The table covers 6 crystals of space group Fd-3m. Its columns give the mean nearest-neighbour distance and density of states near the Fermi level, computed with LDA in Quantum ESPRESSO. Unlike the other values, the mean atomic mass is simply worked out from the formula.

| crystal | mean nearest-neighbour distance (Å) | mean atomic mass (u) | DOS within 0.2 eV of the Fermi level (states/eV per atom) |
|---|---|---|---|
| TaW | 2.756 | 182 | 0.7 |
| VW | 2.630 | 117 | 0.8 |
| TiW | 2.707 | 116 | 1.5 |
| CdAg | 2.827 | 110 | 0.2 |
| Nb | 2.820 | 93 | 1.0 |
| LiAl | 2.700 | 17 | 0.2 |

Sorting by mean nearest-neighbour distance does not sort by density of states near the Fermi level. In this set they seem unrelated. A near match in mean nearest-neighbour distance (2.827 Å for CdAg, 2.820 Å for Nb) does not mean a near match in density of states near the Fermi level. Here it is 0.2 states/eV per atom against 1.0 states/eV per atom. Of all the crystals here, CdAg has the largest mean nearest-neighbour distance: 2.827 Å. At the other end sits VW, with 2.630 Å.